The table lists density and volume per atom for 10 crystals of four elements. All values were calculated with PET-OMAD-S in UPET.

| crystal | structure | density (g/cm³) | volume per atom (Å³) |
|---|---|---|---|
| CsRbLi4Cl6 | C2/m | 2.75 | 23.08 |
| KAgSb2S4 | C2 | 4.13 | 26.07 |
| AlGa3As3P | Cm | 4.62 | 22.08 |
| LiZnPTe4 | I-4 | 4.77 | 30.55 |
| Al2Ga2Sb3N | P-4m2 | 5.08 | 23.42 |
| Ti3Ge2SnC2 | P3m1 | 5.25 | 17.07 |
| TaVAl2O8 | P2 | 5.95 | 9.62 |
| CuAu2PS4 | I-4 | 6.74 | 19.00 |
| Ba2TiPbO6 | Amm2 | 7.16 | 14.52 |
| CoNi2PtSi4 | Pm | 8.05 | 12.48 |

The volume per atom and the density mostly move in opposite directions. Where the volume per atom is larger, the density is usually lower. Compare LiZnPTe4 with CsRbLi4Cl6. The volume per atom is 30.55 Å³ for LiZnPTe4 and 23.08 Å³ for CsRbLi4Cl6, so it is larger for LiZnPTe4. The density is 4.77 g/cm³ for LiZnPTe4 and 2.75 g/cm³ for CsRbLi4Cl6, which is higher for LiZnPTe4. The mean atomic mass of LiZnPTe4 is 87.7 u. For CsRbLi4Cl6 it is 38.2 u. This difference makes LiZnPTe4 the denser crystal, even though its volume per atom is larger. The highest density in the table is that of CoNi2PtSi4, 8.05 g/cm³. The lowest is that of CsRbLi4Cl6, 2.75 g/cm³.

The results say nothing about whether every crystal can be made. Some of these crystals exist only on paper.